Calculations with PBE+D3(BJ), run in VASP 6.6.1, provide the energy above the bulk and minimum direct gap of the 7 sheets that contain aluminium listed below.

| crystal | form | energy above the bulk (J/m²) | minimum direct gap (eV) |
|---|---|---|---|
| Al2SbAs | single layer | 0.426 | 0.2 |
| AlBiS3 | 2 layers | 0.395 | 0.8 |
| AlGaIn2Se6 | 2 layers | 0.302 | 1.1 |
| ZnAl2P2I2 | 2 layers | 0.343 | 1.5 |
| AlB3P2N2 | 2 layers | 0.392 | 2.1 |
| Al2SeS | 3 layers | 0.286 | 2.4 |
| AlCl3 | 5 layers | 0.196 | 5.3 |

A larger minimum direct gap is usually accompanied by a lower energy above the bulk in this table. Not every pair follows the trend. AlB3P2N2, whose minimum direct gap is larger than that of AlGaIn2Se6 (2.1 eV versus 1.1 eV), has an energy above the bulk of 0.392 J/m², which is higher than the 0.302 J/m² found for AlGaIn2Se6. Among the crystals in the table, AlCl3 has the largest minimum direct gap, at 5.3 eV, while Al2SbAs has the smallest, at 0.2 eV.